### Calculated maximum atomic spin moment, formation energy and volume per atom of crystals that contain ruthenium

For 12 crystals that contain ruthenium, the table gives the maximum atomic spin moment, formation energy and volume per atom as PBE+U calculations in VASP 6.6.1 yield them.

| crystal | structure | max. spin moment of an atom (μB) | formation energy (eV/atom) | volume per atom (Å³) |
|---|---|---|---|---|
| EuGa3Ru6Ge | P-6m2 | 6.63 | −0.03 | 16.3 |
| GdZn10Ru2 | Cmcm | 6.96 | −0.16 | 16.0 |
| Gd10Zn4Ru3Os3 | R3 | 6.96 | −0.25 | 22.8 |
| Gd6GaRu2 | Immm | 7.01 | −0.30 | 26.2 |
| GdFe2Ru2Ge2 | Pnnm | 6.95 | −0.35 | 15.6 |
| Gd2Ga9Ru5 | I4/mmm | 6.91 | −0.47 | 16.3 |
| GdRuB4 | Pbam | 6.86 | −0.58 | 10.4 |
| MnRuO4 | C2/m | 4.50 | −1.55 | 14.4 |
| Sr3CoRu2O9 | P-1 | 2.76 | −2.24 | 12.8 |
| Sr2MnRuO6 | I4/m | 3.85 | −2.40 | 12.4 |
| Sr2CrRuO6 | I4/m | 2.85 | −2.48 | 12.3 |
| Ca4MnRuO8 | P4/mmm | 3.30 | −2.64 | 12.5 |

Gd6GaRu2 has the largest volume per atom in the table, 26.2 Å³, and GdRuB4 the smallest, 10.4 Å³. A higher formation energy usually goes with a larger volume per atom, although the trend is not strict.

Compare GdRuB4 with Ca4MnRuO8: the formation energy of GdRuB4, −0.58 eV/atom, exceeds that of Ca4MnRuO8, −2.64 eV/atom, yet the volume per atom of GdRuB4, 10.4 Å³, is smaller than the 12.5 Å³ of Ca4MnRuO8. A mean volume per atom of 19.6 Å³ characterizes the 3 crystals that contain gallium, while the remaining crystals average 14.4 Å³.